Maximum zone-centre phonon frequency without LO shift and mean nearest-neighbour distance for a set of crystals of three elements

The table below lists the maximum zone-centre phonon frequency without LO shift and mean nearest-neighbour distance of 14 crystals of three elements, calculated with MACE-MPA-0 in MACE.

| crystal | max. phonon at Γ, no LO shift (cm⁻¹) | mean nearest-neighbour distance (Å) |
|---|---|---|
| Si3Ge3N8 (R3) | 877 | 1.778 |
| Re2MoO9 (P4/mmm) | 716 | 1.895 |
| Cr3CN2 (P-3m1) | 551 | 2.000 |
| Hf3NbO8 (Cmmm) | 656 | 2.184 |
| Sc7AlN8 (C2/m) | 652 | 2.210 |
| ZnCuN (half-Heusler) | 170 | 2.227 |
| NiAsP (Pca2_1) | 329 | 2.296 |
| Ba3Tl2O6 (I4/mmm) | 459 | 2.336 |
| Cr2AsP (Pmn2_1) | 319 | 2.369 |
| Ga5InP6 (Cm) | 360 | 2.397 |
| Al3Ga4As7 (Cm) | 336 | 2.477 |
| Co3Cu3Sn2 (R-3m) | 215 | 2.543 |
| CoW6Mo (P-6m2) | 150 | 2.710 |
| HfNiPb5 (P4/mmm) | 105 | 2.985 |

There is a general tendency for the mean nearest-neighbour distance to fall as the maximum zone-centre phonon frequency without LO shift rises, though not in every case. This does not hold for Ga5InP6 and ZnCuN. Although Ga5InP6 has a higher maximum zone-centre phonon frequency without LO shift, 360 cm⁻¹ against 170 cm⁻¹, its mean nearest-neighbour distance of 2.397 Å is larger than the 2.227 Å of ZnCuN. Of all the crystals here, Si3Ge3N8 has the highest maximum zone-centre phonon frequency without LO shift (877 cm⁻¹), while HfNiPb5 has the lowest (105 cm⁻¹). On average, the maximum zone-centre phonon frequency without LO shift is 610 cm⁻¹ for the 3 crystals that contain oxygen and 369 cm⁻¹ for the remaining ones.